**Maximum gap near the Fermi level and maximum atomic spin moment of point defects in crystals that contain oxygen**

Calculated maximum gap near the Fermi level and maximum atomic spin moment of 10 point defects in crystals that contain oxygen are given below. Method: PBEsol. Program: VASP.

```
crystal    crystal structure                                          defect  max. gap near the Fermi level (eV)  max. spin moment of an atom (μB)
TiNiO3                   R-3                     O vacancy, cell of 39 atoms                                 0.5                              1.45
TiO2                    Imma  12.5% N, +3% biaxial strain in the (100) plane                                 0.8                              0.47
Mg2SiSnO6                 R3                      Fe-doped, cell of 40 atoms                                 1.2                              1.73
VPO5                    C2/m                     V vacancy, cell of 27 atoms                                 1.5                              0.21
ZrHf2TiO8                 Pm                                         12.5% N                                 1.7                              0.35
Ba2MgB2O6               R-3m                                          25% Si                                 2.0                              0.17
YScTa2O8                  P2                       W-doped, cell of 24 atoms                                 3.2                              0.66
Y2O3                    Ia-3       Y vacancy (site 1 of 2), cell of 39 atoms                                 4.0                              0.30
Sc2Si2O7                C2/m                                          25% Mg                                 4.4                              0.16
Mg2HfSiO6                 R3                      Ga-doped, cell of 40 atoms                                 4.7                              0.09
```

In most cases, the larger the maximum atomic spin moment, the smaller the maximum gap near the Fermi level. The tendency does not hold for W-doped YScTa2O8 and the V vacancy in VPO5. Although the maximum atomic spin moment of W-doped YScTa2O8 (0.66 μB) is larger than that of the V vacancy in VPO5 (0.21 μB), its maximum gap near the Fermi level (3.2 eV) is larger than that of the V vacancy in VPO5 (1.5 eV). Of the crystals listed, Ga-doped Mg2HfSiO6 has the largest maximum gap near the Fermi level and the O vacancy in TiNiO3 the smallest. Of the crystals listed, 3 contain titanium. Their mean maximum gap near the Fermi level is 1.0 eV, against 3.0 eV for the others.